Below you'll find formation energy and density of states near the Fermi level for 9 crystals that contain germanium. These are calculated values. I used VASP 6.6.1 with rVV10.

\begin{tabular}{lrr}
\hline
crystal & formation energy (eV/atom) & DOS within 0.2 eV of the Fermi level (states/eV per atom) \\
\hline
Ge2Sn3 (R-3m) & 0.1922 & 0.54 \\
Ga3Ge2 (R-3m) & 0.1421 & 0.45 \\
Si3Ge2 (R-3m) & 0.6203 & 0.43 \\
ScGaGe2Te5 (P3m1) & -0.4023 & 0.42 \\
GePb2C2 (R3m) & 0.9542 & 0.38 \\
Ti2NbSi4Ge2 (C222) & -0.3446 & 0.33 \\
HfSi3Ge2C2 (P3m1) & 0.1800 & 0.32 \\
Si5GeC4 (P3m1) & 0.0000 & 0.18 \\
Si3Ge2Sn2C3 (P3m1) & 0.3450 & 0.15 \\
\hline
\end{tabular}

Ge2Sn3 has the highest density of states near the Fermi level, at 0.54 states/eV per atom. Si3Ge2Sn2C3 has the lowest, at 0.15 states/eV per atom. There is no clear trend between formation energy and density of states near the Fermi level in these crystals. The mean density of states near the Fermi level is 0.26 states/eV per atom for the 4 crystals that contain carbon. For all others it is 0.43 states/eV per atom.

The calculations say nothing about whether each crystal can be made. Some of them exist only on paper.